Calculated ionisation energy and band gap are given for 6 films with (001) faces, using PBEsol as implemented in ABINIT. The structures used here come from relaxations with PBE.

\begin{tabular}{lrrrr}
\hline
crystal & crystal structure & film & ionisation energy (eV) & band gap (eV) \\
\hline
KI(001) & rock salt & 18.0 Å & 5.75 & 3.805 \\
MgTe(001) & – & 12 Å, Te at the surface & 5.09 & 0.724 \\
HfSi2O6(001) & – & 8 Å, Hf at the surface & 2.59 & 1.038 \\
SrO(001) & rock salt & 13.0 Å & 3.67 & 2.550 \\
SiO2(001) & – & 8 Å, Si at the surface & 6.85 & 2.360 \\
Mg2TeSe(001) & – & 12 Å, Se at the surface & 4.89 & 1.028 \\
\hline
\end{tabular}

Across the set, band gap spans 0.724 eV (MgTe(001)) to 3.805 eV (KI(001)). We see no systematic dependence of band gap on ionisation energy here.